### Calculated density of states near the Fermi level and volume per atom of crystals that contain arsenic

The table lists the density of states near the Fermi level and volume per atom of 7 crystals that contain arsenic, which we calculate with PW91 in SIESTA. We add the mean atomic mass from the formula. It is not a result of the calculations.

```
crystal            DOS within 0.2 eV of the Fermi level (states/eV per atom)  mean atomic mass (u)  volume per atom (Å³)
B2AsN (R3m)                                                              0.0                 27.64                  10.0
AlAs (rock salt)                                                         0.4                 50.95                  18.9
AlNi2As (Pmc2_1)                                                         0.4                 54.82                  13.7
KCu4As2 (R-3m)                                                           0.3                 63.30                  18.3
LaPd2As2 (P4/mmm)                                                        0.4                100.32                  20.4
ScTaIn2As2 (F222)                                                        0.5                100.90                  20.0
Hg2AsCl (R3m)                                                            0.1                127.89                  29.3
```

Sorting the rows by volume per atom shows that the mean atomic mass mostly grows along with it, so a larger volume per atom tends to mean a higher mean atomic mass. AlAs and AlNi2As go against this tendency. The volume per atom of AlAs is larger (18.9 Å³ against 13.7 Å³), yet its mean atomic mass is lower (50.95 u against 54.82 u).